This table holds calculated minimum direct gaps for 10 crystals that contain oxygen. The calculations used PBE0@PBE as implemented in GPAW. The crystal structures were relaxed beforehand with PBE. Mean atomic mass: from the formula, not computed.

| crystal | structure | minimum direct gap (eV) | mean atomic mass (u) |
|---|---|---|---|
| NaZr2BiO6 | Fm-3m | 2.9 | 51.04 |
| AlGaWO6 | P-42_1m | 3.9 | 41.84 |
| Ga2O3 | C2/m | 4.4 | 37.49 |
| LiNbO3 | R-3c | 5.2 | 29.57 |
| SnSiO4 | P2_1 | 5.6 | 35.13 |
| CsAgH4SO5 | Cm | 5.8 | 29.74 |
| LiNbO3 | R-3 | 6.6 | 29.57 |
| Zr2HfGeO8 | P-42m | 6.6 | 46.80 |
| SiO2 | Cc | 8.1 | 20.03 |
| SiO2 | P6_422 | 8.3 | 20.03 |

A larger minimum direct gap mostly goes with a lower mean atomic mass in this table. Zr2HfGeO8 runs against this: its minimum direct gap is larger than that of LiNbO3 (R-3c) (6.6 eV against 5.2 eV), yet its mean atomic mass is higher (46.80 u against 29.57 u).